We calculated the band gap on the k-point mesh and net spin moment per atom of 16 crystals that contain oxygen with r2SCAN. The runs were done in VASP. The table below collects the results. The geometries come from an earlier relaxation with PBE+U. Gaps under 0.1 eV are given as zero. The results say nothing about whether all of these crystals can be made. Several may exist only on paper.

| crystal | structure | gap on the k-point mesh (eV) | net moment per atom (μB) |
|---|---|---|---|
| Na2Co2SeO6 | C2/m | 0.00 | 0.00 |
| AlFe2O4 | R3m | 0.00 | 0.03 |
| CrGaHg4O7 | P6_3/mmc | 0.00 | 0.23 |
| BaCr3NiO8 | R-3m | 0.00 | 0.61 |
| Ba3V2FeO9 | P6_3/mmc | 0.00 | 0.27 |
| CrCoCuO4 | Cmcm | 0.00 | 0.57 |
| Ca2Ta3Ni2O10 | Fmm2 | 0.00 | 0.13 |
| Rb4VO4 | P-1 | 0.17 | 0.11 |
| BaCrSi3O9 | P-6c2 | 0.43 | 0.00 |
| V3CrO4F4 | Ama2 | 0.44 | 0.75 |
| La3MnO6 | Cmc2_1 | 0.58 | 0.40 |
| Na2V3CoO10 | Pm | 0.64 | 0.25 |
| LiVAlO4 | Imma | 0.71 | 0.00 |
| NaNiAgO2 | Cmc2_1 | 0.82 | 0.00 |
| SrLa2NiO5 | I4/mcm | 1.14 | 0.22 |
| V2ZnCuO7 | C2 | 1.25 | 0.09 |

Knowing the band gap on the k-point mesh of a crystal here does not indicate its net spin moment per atom in any clear way.